# Crystals of space group Amm2 that contain oxygen: calculated band gap, volume per atom and density

We calculate the band gap, volume per atom and density of 10 crystals of space group Amm2 that contain oxygen with revPBE, using SIESTA, and collect the results in the table below. Note the difference in origin: the calculations give the other values, while the formula gives the mean atomic mass.

| crystal | band gap (eV) | mean atomic mass (u) | volume per atom (Å³) | density (g/cm³) |
|---|---|---|---|---|
| BaCaNb2O6 | 0.0 | 46 | 13.79 | 5.53 |
| CaMgTi4O8 | 0.0 | 27 | 10.70 | 4.26 |
| WMoO6 | 1.4 | 47 | 14.81 | 5.27 |
| BaTiO3 | 2.5 | 47 | 13.88 | 5.58 |
| RbLiTa2O6 | 2.6 | 55 | 13.29 | 6.88 |
| Ba2ZrTiO6 | 2.8 | 51 | 14.74 | 5.74 |
| TaVIn2O8 | 3.0 | 49 | 15.11 | 5.40 |
| La2YScO6 | 3.4 | 51 | 15.57 | 5.41 |
| KLaHf2O6 | 3.4 | 63 | 14.46 | 7.25 |
| BaCaHf2O6 | 3.7 | 63 | 14.61 | 7.17 |

As the mean atomic mass rises, the band gap tends to rise too. Compare RbLiTa2O6 and TaVIn2O8: the mean atomic mass is 55 u for RbLiTa2O6 and 49 u for TaVIn2O8, while the band gap is 2.6 eV and 3.0 eV. So RbLiTa2O6 has the higher mean atomic mass but a smaller band gap. The 3 crystals that contain calcium have a mean band gap of 1.2 eV. The others average 2.7 eV.

Expect the band gaps here to be smaller than measured values, as is usual for revPBE. The densities here are likely slightly too low, since revPBE usually gives volumes slightly above experiment.